## Results for crystals of space group P1 that contain oxygen: lattice parameter a and effective electron mass

For 7 crystals of space group P1 that contain oxygen I calculated the lattice parameter a and effective electron mass with PBE, using SIESTA, and the following table sets out the results.

```
crystal	a (Å)	electron mass (mₑ)
Ba3SrIn4O10	6.03	0.244
BaSr3In4O10	5.97	0.276
CaMgGe4O10	5.38	0.314
Zn4AsPH2O10	5.59	0.390
YInSiGeO7	4.86	0.395
Na4MgZnSi2O8	5.32	0.424
SiGeC2O8	4.26	1.422
```

At one end of the range in lattice parameter a stands Ba3SrIn4O10 with 6.03 Å, at the other SiGeC2O8 with 4.26 Å. If I compare two crystals from the table, the one with the larger lattice parameter a more often than not has the smaller effective electron mass. Compare Zn4AsPH2O10 and CaMgGe4O10. The lattice parameter a is 5.59 Å for Zn4AsPH2O10 and 5.38 Å for CaMgGe4O10, the effective electron mass 0.390 mₑ and 0.314 mₑ. Here the crystal with the larger lattice parameter a has the larger effective electron mass, contrary to the trend.